# Sheets that contain arsenic: band gap and energy above the bulk

rev-vdW-DF2 calculations in Quantum ESPRESSO 7.5 supply the band gap and energy above the bulk for the 11 sheets that contain arsenic of this table.

| crystal | form | band gap (eV) | energy above the bulk (J/m²) |
|---|---|---|---|
| SiPbSbAs | single layer | 0.514 | 0.19 |
| Ni2As3P2F3 | single layer | 0.000 | 0.19 |
| SnAsSe3 | 2 layers | 0.456 | 0.25 |
| Ti2Tl2AsPSe10 | 2 layers | 0.837 | 0.29 |
| GaAsTeSe2 | 2 layers | 0.000 | 0.35 |
| TiAsI | single layer | 0.892 | 0.40 |
| As2Se3 | 2 layers | 0.705 | 0.41 |
| As4Te3S3 | single layer | 0.935 | 0.42 |
| As5P | single layer | 0.424 | 0.48 |
| As3H5O10 | single layer | 3.325 | 0.55 |
| VGe2As | single layer | 0.000 | 0.67 |

No clear link between the energy above the bulk and the band gap appears in these data.